Computed minimum direct gap and minimum optical phonon frequency of crystals of 5 elements

rVV10 calculations with the unnamed plane-wave code were performed for 17 crystals of 5 elements, and the resulting minimum direct gap and minimum optical phonon frequency are given in the table.

```
crystal        structure  minimum direct gap (eV)  min. optical phonon at Γ (cm⁻¹)
TeH2C6S2I2           P-1                      0.5                             22.3
NiH12C12N2Cl4        P-1                      0.6                             47.3
HC5SIO            P2_1/c                      0.9                             11.9
As2H2C9S2Cl2         P-1                      0.9                             30.7
H3C8NOF2          P2_1/c                      0.9                             43.0
H10C14SNO         P2_1/c                      1.3                             29.8
H2C9S2Br2N2          P-1                      1.3                             36.0
H2C9S2I2N2           P-1                      1.4                             26.9
PH2SeC8F3            P-1                      1.4                             30.6
Au2C2SN2O             Pm                      1.8                             46.5
HgH4C3I2N            P-1                      1.9                             15.4
Ag2C2SN2O             Pm                      2.2                             27.1
Cu2C2SN2O             Pm                      2.3                             45.9
TeH2C10O2F4          P-1                      2.3                             38.8
HgH3CSO3            C2/c                      2.7                             28.9
Na2C2SN2O             Pm                      3.8                             48.7
H15C7N2ClO4           P1                      4.5                             22.8
```

A clear connection between minimum optical phonon frequency and minimum direct gap cannot be established from these data. The minimum optical phonon frequency neither rises nor falls consistently in the series Cu2C2SN2O 45.9 cm⁻¹, Ag2C2SN2O 27.1 cm⁻¹, Au2C2SN2O 46.5 cm⁻¹, which differs only in one element taken from successive periods of the same group. The 4 crystals that contain iodine show a mean minimum optical phonon frequency of 19.1 cm⁻¹, compared with 36.6 cm⁻¹ for the remaining ones.